Outward shift of the neighbours, maximum shift of a host atom and defect formation energy of titanium vacancies

The outward shift of the neighbours, maximum shift of a host atom and defect formation energy of 10 titanium vacancies were calculated with PBEsol in Quantum ESPRESSO and are gathered in the table that follows.

| crystal | crystal structure | defect | mean outward shift of neighbours (Å) | max. shift of a host atom (Å) | defect formation energy (eV) |
|---|---|---|---|---|---|
| BaSrTi2O6 | Cm | Ti vacancy (site 2 of 2), cell of 29 atoms | 0.120 | 0.2 | 14.950 |
| Li2TiO3 | Immm | Ti vacancy, cell of 29 atoms | 0.182 | 0.3 | 14.785 |
| Zr3TiC4 | Pm-3m | Ti vacancy, cell of 31 atoms | 0.181 | 0.2 | 8.330 |
| Ti2CN | R-3m | Ti vacancy, cell of 27 atoms | 0.073 | 0.1 | 6.174 |
| Ti4CN3 | P4/mmm | Ti vacancy (next to 4 C and 2 N), cell of 31 atoms | 0.043 | 0.1 | 6.161 |
| Ti5P4C | R-3m | Ti vacancy (site 3 of 3), cell of 29 atoms | −0.008 | 0.2 | 4.444 |
| Ti2AlN | P6_3/mmc | Ti vacancy, cell of 31 atoms | 0.066 | 0.1 | 3.889 |
| ZrTiN2 | R-3m | Ti vacancy, cell of 27 atoms | 0.108 | 0.1 | 3.510 |
| Ti5Si3 | P6_3/mcm | Ti vacancy (8-fold site), cell of 31 atoms | −0.068 | 0.1 | 1.653 |
| BaTi2Sb2S | P4/mmm | Ti vacancy, cell of 23 atoms | −0.074 | 0.1 | 0.626 |

The highest defect formation energy in the set belongs to the Ti vacancy in BaSrTi2O6 (14.950 eV), and the lowest belongs to the Ti vacancy in BaTi2Sb2S (0.626 eV). On the whole, the outward shift of the neighbours follows the defect formation energy. Where the defect formation energy is higher, the outward shift of the neighbours is usually larger too. Compare the Ti vacancy in Ti4CN3 with the Ti vacancy in ZrTiN2. The former has the higher defect formation energy, 6.161 eV against 3.510 eV, but its outward shift of the neighbours is smaller, 0.043 Å against 0.108 Å. All defects are treated as neutral, with energies given for atoms exchanged with the pure elements.